Films with (10-10) faces: mean nearest-neighbour distance, surface energy and density of states near the Fermi level

The table below lists the mean nearest-neighbour distance, surface energy and density of states near the Fermi level of 10 films with (10-10) faces, calculated at the LDA level with SIESTA.

| crystal | crystal structure | film | mean nearest-neighbour distance (Å) | surface energy (J/m²) | DOS within 0.2 eV of the Fermi level (states/eV per atom) |
|---|---|---|---|---|---|
| SiC(10-10) | NiAs type | 9.9 Å | 1.99 | 3.67 | 0.430 |
| TaN(10-10) | P-62m | 12.0 Å | 2.06 | 3.36 | 0.339 |
| VMoN2(10-10) | P-3m1 | 4.9 Å | 2.00 | 2.71 | 0.544 |
| HfN(10-10) | NiAs type | 5.4 Å | 2.15 | 2.66 | 0.308 |
| TiO(10-10) | P-62m | 15.6 Å | 1.99 | 2.58 | 0.442 |
| In3Ni2(10-10) | P-3m1 | 11.3 Å | 2.55 | 1.74 | 0.489 |
| NiSb(10-10) | NiAs type | 10.3 Å | 2.51 | 1.27 | 0.637 |
| CuSn(10-10) | NiAs type | 3.6 Å | 2.52 | 1.08 | 0.512 |
| NiS(10-10) | NiAs type | 11.8 Å | 2.28 | 0.93 | 0.669 |
| Pb(10-10) | hcp | 17.9 Å | 3.37 | 0.48 | 0.555 |

The data suggest that the surface energy is generally lower for crystals with a higher density of states near the Fermi level. This does not hold for every pair. SiC(10-10) has the higher density of states near the Fermi level (0.430 states/eV per atom against 0.308 states/eV per atom for HfN(10-10)), yet its surface energy is higher: 3.67 J/m² against 2.66 J/m². Another departure from the trend is seen with VMoN2(10-10) and TiO(10-10). The density of states near the Fermi level of VMoN2(10-10) is higher than that of TiO(10-10) (0.544 states/eV per atom against 0.442 states/eV per atom), but the surface energy of VMoN2(10-10) is higher, at 2.71 J/m² compared with 2.58 J/m². The 3 crystals that contain nickel have a mean density of states near the Fermi level of 0.598 states/eV per atom, against 0.447 states/eV per atom for the remainder.